**Computed band gaps of crystals of two elements**

This table holds band gaps of 9 crystals of two elements. None of it is measured. I calculated everything with r2SCAN+rVV10 in VASP. All structures had been relaxed with HSE06+D3 first. The mean atomic mass follows from the formula alone.

```
crystal,band gap (eV),mean atomic mass (u)
CO2 (R-3c),7.17,15
SiS2 (P2_1/c),3.58,31
CS14 (R-3m),2.77,31
GaS (R-3m),2.09,51
GaS (P6_3/mmc),2.04,51
HgS (P3_221),1.92,116
HgO (Pnma),1.61,108
WS2 (P6_3/mmc),1.21,83
MoS2 (R3m),1.09,53
```

Of all entries, CO2 has the largest band gap (7.17 eV) and MoS2 the smallest (1.09 eV). The mean atomic mass and the band gap tend to move in opposite directions here. HgS and MoS2 go against this. HgS has the higher mean atomic mass (116 u against 53 u), yet its band gap is larger: 1.92 eV against 1.09 eV.